## Calculated values of maximum zone-centre phonon frequency without LO shift, formation energy and mean nearest-neighbour distance for crystals that contain germanium

Calculations with PET-OMAD-S in UPET gave the maximum zone-centre phonon frequency without LO shift, formation energy and mean nearest-neighbour distance of 9 crystals that contain germanium, which are listed in the table.

| crystal | max. phonon at Γ, no LO shift (cm⁻¹) | formation energy (eV/atom) | mean nearest-neighbour distance (Å) |
|---|---|---|---|
| ZrSi3Ge3C (Pmm2) | 697.4 | 0.0707 | 2.18 |
| HgGeAsN (P3m1) | 661.5 | 0.3454 | 2.10 |
| Ge2SnC (P-6m2) | 660.9 | 0.4465 | 2.15 |
| AlInGe4N2 (P-6m2) | 585.3 | 0.2401 | 2.38 |
| Si3Ge5Sn2 (Cm) | 441.6 | 0.0558 | 2.45 |
| Pt4Si3Ge (Pm) | 401.3 | -0.6763 | 2.43 |
| Ti2SiGe (Pmmm) | 361.6 | -0.5715 | 2.62 |
| GaCu6Ge (Pmm2) | 242.2 | -0.0838 | 2.56 |
| Ge6SnPb5 (P-4m2) | 206.2 | 0.2323 | 2.72 |

The mean nearest-neighbour distance was largest for Ge6SnPb5, with 2.72 Å, and smallest for HgGeAsN, with 2.10 Å. The mean nearest-neighbour distance mostly fell as the maximum zone-centre phonon frequency without LO shift rose across the table. ZrSi3Ge3C and HgGeAsN went against this tendency. ZrSi3Ge3C had the higher maximum zone-centre phonon frequency without LO shift (697.4 cm⁻¹ against 661.5 cm⁻¹), yet its mean nearest-neighbour distance (2.18 Å) was larger than that of HgGeAsN (2.10 Å).